Below are the density of states near the Fermi level, defect formation energy, maximum shift of a host atom and outward shift of the neighbours of 7 point defects in crystals that contain lanthanum. None of these numbers are measured. They come from PBE calculations done in Quantum ESPRESSO.

| crystal | crystal structure | defect | DOS within 0.4 eV of the Fermi level (states/eV per atom) | defect formation energy (eV) | max. shift of a host atom (Å) | mean outward shift of neighbours (Å) |
|---|---|---|---|---|---|---|
| LaNi2P2 | I4/mmm | P vacancy, cell of 24 atoms | 0.53 | 2.3 | 0.35 | 0.276 |
| La4BiSb | I4mm | Sb vacancy, cell of 29 atoms | 1.34 | 4.2 | 0.07 | 0.027 |
| LaSe | rock salt | Se vacancy, cell of 31 atoms | 0.65 | 4.4 | 0.02 | 0.020 |
| LaAl3Au | I4mm | La vacancy, cell of 24 atoms | 0.39 | 4.1 | 0.10 | -0.008 |
| LaIn3 | Cu3Au type | In-on-La antisite, cell of 32 atoms | 0.55 | 3.4 | 0.04 | -0.044 |
| KLaAl8 | C2/m | Al vacancy (site 3 of 4), cell of 29 atoms | 0.34 | 0.8 | 0.33 | -0.174 |
| LaAu2 | Imma | Au vacancy, cell of 23 atoms | 0.75 | 0.0 | 0.23 | -0.213 |

If you compare defect formation energies and maximum shifts of a host atom, the crystals with the higher defect formation energies mostly have the smaller maximum shifts of a host atom. The P vacancy in LaNi2P2 goes against this. Its defect formation energy is higher than that of the Au vacancy in LaAu2 (2.3 eV against 0.0 eV), yet its maximum shift of a host atom is larger (0.35 Å against 0.23 Å). The energies given are for neutral defects, taking the pure elements as the source and sink of atoms.